Calculated densities of states near the Fermi level of crystals that contain oxygen

Here we look at 12 crystals that contain oxygen. Their densities of states near the Fermi level were calculated with HSE06, using VASP 6.6.1, and are collected in the table. The crystal structures used here had been relaxed beforehand with r2SCAN. Unlike the other columns, the mean atomic mass comes straight from the formula and not from the calculations.

| crystal | structure | mean atomic mass (u) | DOS within 0.2 eV of the Fermi level (states/eV per atom) |
|---|---|---|---|
| Sc3AlO | Pm-3m | 35.6 | 0.511 |
| Sc3InO | Pm-3m | 53.1 | 0.497 |
| NbPb2O4 | I4/mmm | 81.6 | 0.317 |
| NbPbO3 | cubic perovskite | 69.6 | 0.306 |
| SrCu2O3 | Cmmm | 43.8 | 0.192 |
| RuO2 | rutile | 44.4 | 0.182 |
| IrWO4 | Cmmm | 73.3 | 0.131 |
| SrCuO2 | Cmcm | 45.8 | 0.108 |
| Zn3SiO | Imma | 48.0 | 0.107 |
| BaPbO3 | cubic perovskite | 78.5 | 0.075 |
| CoPdO2 | R-3m | 49.3 | 0.073 |
| ZrO | P-62m | 53.6 | 0.017 |

Looking down the density of states near the Fermi level column, the largest value belongs to Sc3AlO (0.511 states/eV per atom) and the smallest to ZrO (0.017 states/eV per atom). The mean atomic mass does not follow the density of states near the Fermi level in any clear way for these crystals.